### Calculated electron affinity and minimum direct gap for films with (100) faces that contain oxygen

For 15 films with (100) faces that contain oxygen, the table reports the electron affinity and minimum direct gap. These are calculated values: VASP 6.6.1 was used with HSE06 throughout. The crystal structures had been relaxed with PBE before these calculations were made.

```
crystal       crystal structure                     film  electron affinity (eV)  minimum direct gap (eV)
CdSO4(100)               Pmn2_1                    6.6 Å                     4.2                      5.0
SnO2(100)                rutile                   12.1 Å                     6.4                      2.9
ZrTiO4(100)                   –    8 Å, O at the surface                     3.3                      4.8
GeO2(100)                rutile                    6.7 Å                     6.0                      3.9
TiO2(100)              I4_1/amd                    3.8 Å                     4.3                      4.7
Bi2SeO2(100)             I4/mmm                    3.9 Å                     3.3                      2.3
HfTiO4(100)                P2_1                   14.8 Å                     4.5                      3.8
AlInO3(100)                C2/m                   12.8 Å                     3.8                      4.0
Ga2O3(100)                    –  12 Å, Ga at the surface                     4.5                      3.8
VAlO4(100)                I-4m2                    7.4 Å                     6.4                      2.9
SrZrO3(100)                Pnma                    5.9 Å                     1.5                      4.6
WO3(100)                 P4/ncc                   13.4 Å                     7.6                      2.2
SiGeO4(100)                P2_1                   13.2 Å                     5.1                      2.7
ZrHfO4(100)               I-4m2                    4.0 Å                     2.3                      6.4
ZrO2(100)              P4_2/nmc                   12.7 Å                     1.7                      4.9
```

The minimum direct gap and the electron affinity tend to run in opposite directions here: a larger minimum direct gap usually comes with a smaller electron affinity. Compare GeO2(100) with Bi2SeO2(100). Although GeO2(100) has the larger minimum direct gap (3.9 eV, against 2.3 eV for Bi2SeO2(100)), its electron affinity of 6.0 eV is larger than the 3.3 eV of Bi2SeO2(100). Among the crystals, 4 contain zirconium. Their mean minimum direct gap is 5.2 eV, compared with 3.5 eV for the others. ZrHfO4(100) has the largest minimum direct gap in this set, 6.4 eV, while WO3(100) has the smallest, 2.2 eV.